### Calculated change in volume per atom, substitution energy and distance to the site's neighbours of bismuth-doped crystals

For 7 bismuth-doped crystals, the change in volume per atom, substitution energy and distance to the site's neighbours were calculated with BEEF-vdW using VASP 6.6.1, and the results are given in the following table.

| crystal | crystal structure | defect | change in volume (%) | substitution energy (eV) | mean distance to neighbours (Å) |
|---|---|---|---|---|---|
| BeSe | zinc blende | Bi-doped, cell of 54 atoms | 1.5 | 4.2 | 2.4556 |
| ScTe | NiAs type | Bi-doped, cell of 36 atoms | 1.7 | 3.4 | 3.2180 |
| Mg8SiGe3 | Pm-3m | Bi-doped, cell of 24 atoms | 3.3 | 0.8 | 2.9847 |
| ZnS | zinc blende | Bi-doped, cell of 32 atoms | 3.5 | 3.9 | 2.6474 |
| CdSe | rock salt | Bi-doped, cell of 32 atoms | 3.6 | 1.9 | 3.1025 |
| Cu2ZnSnS4 | I-4 | Bi-doped, cell of 40 atoms | 4.9 | 2.3 | 2.7270 |
| TiO2 | I4_1/amd | Bi-doped, cell of 30 atoms | 5.2 | 7.4 | 2.1961 |

Crystals with a larger distance to the site's neighbours tended to have a lower substitution energy. One exception was Bi-doped ScTe, whose distance to the site's neighbours of 3.2180 Å was larger than the 2.9847 Å of Bi-doped Mg8SiGe3, while its substitution energy, 3.4 eV, was higher than that of Bi-doped Mg8SiGe3, 0.8 eV.